We calculate the Poisson's ratio, volume per atom and elastic constant C11 of 17 crystals that contain tellurium with MACE-MPA-0+D3(BJ), running MACE, and collect the results in this table.

```
crystal      structure  Poisson's ratio  volume per atom (Å³)  C11 (GPa)
WMo3TeS7          P3m1           0.2535                18.441      253.3
MoTeSe             R3m           0.2833                22.109      133.2
P2Te2Se           R-3m           0.2761                23.223       72.2
Mg2Al2Te2S3      P-3m1           0.2942                23.789       87.6
WMoTe4           P-6m2           0.2517                24.531      141.5
Zn2TeSe           P3m1           0.3345                25.578       84.5
Ga2TeSe            R3m           0.2592                26.958       73.0
ZnTe          wurtzite           0.3321                28.698       79.5
Ga2In2Te3S         R3m           0.2501                29.405       56.6
CdTe2             Pa-3           0.3494                30.324       63.5
Zn3Hg3Te5S        P3m1           0.3711                30.347       61.1
LiAlCd2Te4       I-42m           0.3449                31.905       41.8
Mg3Zn2CdTe6       P3m1           0.3592                31.964       68.0
MgZnCdTe3         P3m1           0.3620                32.246       66.5
SrCa2Te3         P-3m1           0.2250                32.759       70.6
ZnHg4Te5         I-4m2           0.3506                33.911       64.7
Cs2TeI6          Fm-3m           0.2982                45.306       18.0
```

As a rule, though not without exceptions, the elastic constant C11 is lower where the volume per atom is larger. SrCa2Te3 breaks the pattern relative to Ga2In2Te3S. Its volume per atom is larger (32.759 Å³ against 29.405 Å³), while its elastic constant C11 is higher (70.6 GPa against 56.6 GPa). The mean elastic constant C11 is 176.0 GPa among the 3 crystals that contain molybdenum and 64.8 GPa among the others. At 253.3 GPa, the elastic constant C11 of WMo3TeS7 is the highest in the table. Cs2TeI6 sits at the other end with 18.0 GPa. These results describe crystals that may or may not be made in practice, and some of them exist only on paper.